# Calculated mean nearest-neighbour distance and band gap of crystals of space group P2/c

The table lists the mean nearest-neighbour distance and band gap of 11 crystals of space group P2/c. All values were calculated with HSE06 in the unnamed plane-wave code.

| crystal | mean nearest-neighbour distance (Å) | band gap (eV) |
|---|---|---|
| MgWO4 | 1.8654 | 5.0 |
| NiWO4 | 1.8678 | 3.6 |
| NbGaO4 | 1.9131 | 4.8 |
| ScNbO4 | 1.9349 | 5.2 |
| NbInO4 | 1.9457 | 4.9 |
| ScTaO4 | 1.9508 | 5.8 |
| NbTlO4 | 1.9545 | 3.6 |
| MgWS4 | 2.3137 | 0.4 |
| MgWSe4 | 2.4479 | 0.0 |
| CaCuAuSn2 | 2.7567 | 0.0 |
| TaNb2In | 2.8015 | 0.0 |

A larger mean nearest-neighbour distance usually goes with a smaller band gap here. This is a tendency, not a strict rule. Compare ScTaO4 with NiWO4. The mean nearest-neighbour distance of ScTaO4 is larger, at 1.9508 Å versus 1.8678 Å. Its band gap, at 5.8 eV versus 3.6 eV, is larger all the same. TaNb2In has the largest mean nearest-neighbour distance in the table, at 2.8015 Å. MgWO4 has the smallest, at 1.8654 Å.